Table of volume per atom and band gap for crystals that contain antimony

This table covers 7 crystals that contain antimony. It gives their volume per atom and band gap, calculated with r2SCAN+D3(BJ). The program was the unnamed code. The mean atomic mass is taken directly from the formula.

\begin{tabular}{lrrrr}
\hline
crystal & structure & volume per atom (Å³) & mean atomic mass (u) & band gap (eV) \\
\hline
Sb2Te & P-3m1 & 31.722 & 124 & 0.000 \\
Sb2PI & P3m1 & 28.466 & 100 & 0.000 \\
Sn6SbAs3 & R-3m & 31.318 & 106 & 0.000 \\
GaSb & wurtzite & 28.348 & 96 & 0.453 \\
Sb2TeSe2 & R3m & 28.866 & 106 & 0.553 \\
BSb & wurtzite & 17.789 & 66 & 0.963 \\
AlSb & wurtzite & 29.035 & 74 & 1.427 \\
\hline
\end{tabular}

There is a negative tendency. Where the band gap is larger, the mean atomic mass is mostly lower. An exception: Sb2TeSe2 has a larger band gap than Sb2PI (0.553 eV against 0.000 eV). Its mean atomic mass is higher all the same (106 u against 100 u).